Here we compare 15 crystals that contain carbon in terms of their density and mean nearest-neighbour distance. The values were computed with MACE-MPA-0+D3(BJ), using MACE. Unlike the other columns, the mean atomic mass is not calculated but read off from the formula.

| crystal | structure | mean atomic mass (u) | density (g/cm³) | mean nearest-neighbour distance (Å) |
|---|---|---|---|---|
| LiC | Immm | 9.48 | 1.396 | 1.69 |
| NbAlC2 | P6_3mc | 35.98 | 4.560 | 2.02 |
| Ag2CO3 | P6_3/mmc | 45.96 | 5.404 | 1.71 |
| SiGe3C2O4 | C2 | 33.40 | 4.475 | 1.80 |
| NbTlC2 | P6_3mc | 80.33 | 8.327 | 2.09 |
| NbGaC2 | P6_3mc | 46.66 | 5.848 | 2.03 |
| NaC | Immm | 17.50 | 1.689 | 1.89 |
| La2C2SO | Cm | 58.32 | 4.755 | 2.12 |
| Si2SnCO8 | P3m1 | 26.24 | 2.475 | 1.54 |
| GePbCO | P3m1 | 76.96 | 8.118 | 2.04 |
| CSO | R3m | 20.02 | 1.430 | 1.30 |
| H7C11N | P2_1/c | 8.06 | 1.425 | 1.16 |
| K2CaC2O6 | R-3m | 21.66 | 2.567 | 1.67 |
| Si4SnC5 | I-4m2 | 29.11 | 4.270 | 1.92 |
| LiH3CS3 | Pna2_1 | 14.77 | 1.431 | 1.51 |

The density is highest for NbTlC2 (8.327 g/cm³) and lowest for LiC (1.396 g/cm³). As a rule, crystals with a higher mean atomic mass also tend to have a higher density, though the tendency is not strict.

Compare LiC with H7C11N. Although LiC has the higher mean atomic mass (9.48 u versus 8.06 u), its density of 1.396 g/cm³ is lower than that of H7C11N, which is 1.425 g/cm³. The 3 crystals that contain niobium have a mean density of 6.245 g/cm³, the others one of 3.286 g/cm³.